I ran optB88-vdW calculations in CP2K for 8 point defects in crystals that contain tin, and the table collects the resulting maximum gap near the Fermi level, substitution energy, distance to the site's neighbours and change in volume per atom.

```json
[
  {"crystal": "SnSb2Te4", "crystal structure": "R-3m", "defect": "I-doped, cell of 28 atoms", "max. gap near the Fermi level (eV)": 0.2, "substitution energy (eV)": -0.233, "mean distance to neighbours (Å)": 3.30, "change in volume (%)": 1.768},
  {"crystal": "YNbNi2Sn2", "crystal structure": "R3m", "defect": "Ba-doped, cell of 24 atoms", "max. gap near the Fermi level (eV)": 0.2, "substitution energy (eV)": 2.458, "mean distance to neighbours (Å)": 3.17, "change in volume (%)": 4.262},
  {"crystal": "BaSnS2", "crystal structure": "P2_1/c", "defect": "Sr-doped, cell of 32 atoms", "max. gap near the Fermi level (eV)": 1.6, "substitution energy (eV)": 0.070, "mean distance to neighbours (Å)": 3.09, "change in volume (%)": -1.204},
  {"crystal": "PtSnS4", "crystal structure": "P-3m1", "defect": "Bi-doped, +2% biaxial strain in the (0001) plane, cell of 24 atoms", "max. gap near the Fermi level (eV)": 0.4, "substitution energy (eV)": 1.126, "mean distance to neighbours (Å)": 2.73, "change in volume (%)": 0.112},
  {"crystal": "BaAu2SnS4", "crystal structure": "C222_1", "defect": "In-doped, cell of 32 atoms", "max. gap near the Fermi level (eV)": 0.7, "substitution energy (eV)": 0.046, "mean distance to neighbours (Å)": 2.53, "change in volume (%)": -1.432},
  {"crystal": "SnC", "crystal structure": "wurtzite", "defect": "Al-doped, cell of 36 atoms", "max. gap near the Fermi level (eV)": 1.5, "substitution energy (eV)": -1.184, "mean distance to neighbours (Å)": 2.07, "change in volume (%)": -1.477},
  {"crystal": "K2SnAs2S6", "crystal structure": "P-3", "defect": "Si-doped, cell of 33 atoms", "max. gap near the Fermi level (eV)": 0.7, "substitution energy (eV)": 0.116, "mean distance to neighbours (Å)": 2.05, "change in volume (%)": 3.059},
  {"crystal": "Ga4SnO8", "crystal structure": "C2/m", "defect": "Al-doped, cell of 26 atoms", "max. gap near the Fermi level (eV)": 1.9, "substitution energy (eV)": -3.246, "mean distance to neighbours (Å)": 1.79, "change in volume (%)": -1.063}
]
```

In most cases, a crystal whose distance to the site's neighbours is larger has a maximum gap near the Fermi level that is smaller. The trend does not hold everywhere. Sr-doped BaSnS2 has a larger distance to the site's neighbours than Si-doped K2SnAs2S6 (3.09 Å vs. 2.05 Å), and still its maximum gap near the Fermi level (1.6 eV) is larger than that of Si-doped K2SnAs2S6 (0.7 eV). With distances to the site's neighbours of 2.07 Å and 2.05 Å, Al-doped SnC and Si-doped K2SnAs2S6 are very close in distance to the site's neighbours. Their maximum gaps near the Fermi level, 1.5 eV and 0.7 eV, are not.